For 6 crystals of space group R3m that contain nitrogen, the density and lattice parameter a were calculated with PBEsol+D3(BJ), using GPAW, and the results are collected in the table. The mean atomic mass in the table is not a calculated result but follows directly from the formula.

| crystal | mean atomic mass (u) | density (g/cm³) | a (Å) |
|---|---|---|---|
| ZnGeN2 | 41.51 | 6.08 | 3.1665 |
| MgSiN2 | 20.10 | 3.13 | 3.0583 |
| CdSiN2 | 42.13 | 5.91 | 3.1051 |
| ZnSiN2 | 30.37 | 4.91 | 3.0430 |
| ZnSnN2 | 53.03 | 6.68 | 3.3553 |
| GaAlN2 | 31.18 | 4.70 | 3.1472 |

The density spans from 3.13 g/cm³ for MgSiN2 to 6.68 g/cm³ for ZnSnN2. As a rule, where the mean atomic mass is higher, the density is higher too. Compare CdSiN2 with ZnGeN2: although CdSiN2 has the higher mean atomic mass, 42.13 u as opposed to 41.51 u, its density (5.91 g/cm³) is lower than that of ZnGeN2 (6.08 g/cm³). For ZnSiN2 4.91 g/cm³, ZnGeN2 6.08 g/cm³, ZnSnN2 6.68 g/cm³, each step down the group brings an increase in density.